**Table of maximum atomic spin moment and gap between filled and empty levels for point defects in crystals that contain germanium**

We calculated the maximum atomic spin moment and gap between filled and empty levels of 9 point defects in crystals that contain germanium. The method was revPBE, and the program was SIESTA 5.4.2. The results are in the table. A prior relaxation with PBEsol supplied the crystal structures.

\begin{tabular}{lrrrr}
\hline
crystal & crystal structure & defect & max. spin moment of an atom (μB) & gap between filled and empty levels (eV) \\
\hline
Si5GeN8 & I-4 & Si vacancy (site 2 of 2), cell of 27 atoms & 0.540 & 0.000 \\
ZrHfSiGeO8 & I-4 & Hf vacancy, cell of 47 atoms & 0.494 & 0.016 \\
Hf2SiGeO8 & I-4 & Nb-doped, cell of 24 atoms & 0.796 & 0.824 \\
Si2GeN4 & Pm & C-doped, cell of 28 atoms & 0.698 & 0.542 \\
Mg2SiGeO6 & R3 & Mg-on-Ge antisite, cell of 40 atoms & 0.178 & 0.000 \\
SrTiGeO5 & P2\_1/c & V-doped, cell of 32 atoms & 0.581 & 0.000 \\
GeO2 & P3\_121 & Ge vacancy, cell of 26 atoms & 1.001 & 0.489 \\
Ge3Sn3N8 & R-3m & Sn vacancy, cell of 27 atoms & 0.622 & 0.000 \\
SiGe2Sn3N8 & Pm & In-doped, cell of 28 atoms & 0.241 & 0.000 \\
\hline
\end{tabular}

We saw a tendency in the table. Where the maximum atomic spin moment was larger, the gap between filled and empty levels was mostly larger too. An exception appeared with the Sn vacancy in Ge3Sn3N8. Its maximum atomic spin moment of 0.622 μB exceeded the 0.494 μB of the Hf vacancy in ZrHfSiGeO8. Its gap between filled and empty levels of 0.000 eV was nonetheless smaller than that of the Hf vacancy in ZrHfSiGeO8, which was 0.016 eV.